# Maximum atomic spin moment and maximum gap near the Fermi level of point defects in crystals that contain nickel

Below are 6 point defects in crystals that contain nickel with their maximum atomic spin moment and maximum gap near the Fermi level, each calculated with PBEsol using Quantum ESPRESSO.

| crystal | crystal structure | defect | max. spin moment of an atom (μB) | max. gap near the Fermi level (eV) |
|---|---|---|---|---|
| La2ZnNiO6 | R-3 | Zn vacancy, cell of 39 atoms | 0.1 | 0.802 |
| BaSrNiWO6 | F-43m | Rb-doped, cell of 40 atoms | 1.4 | 0.517 |
| Ni2SiO4 | spinel | 25% Ga | 1.5 | 0.329 |
| NiWO4 | P2/c | Fe-doped, cell of 24 atoms | 3.5 | 0.253 |
| Ni3TeO6 | R3 | Ni vacancy (site 2 of 3), cell of 39 atoms | 1.5 | 0.245 |
| NiPtF6 | R-3 | Pt vacancy, cell of 31 atoms | 1.5 | 0.206 |

The maximum gap near the Fermi level is largest for the Zn vacancy in La2ZnNiO6 (0.802 eV) and smallest for the Pt vacancy in NiPtF6 (0.206 eV). As a rule, a larger maximum gap near the Fermi level goes with a smaller maximum atomic spin moment in this table. Fe-doped NiWO4 runs against this: its maximum gap near the Fermi level is larger than that of the Pt vacancy in NiPtF6 (0.253 eV against 0.206 eV), but its maximum atomic spin moment is larger (3.5 μB against 1.5 μB).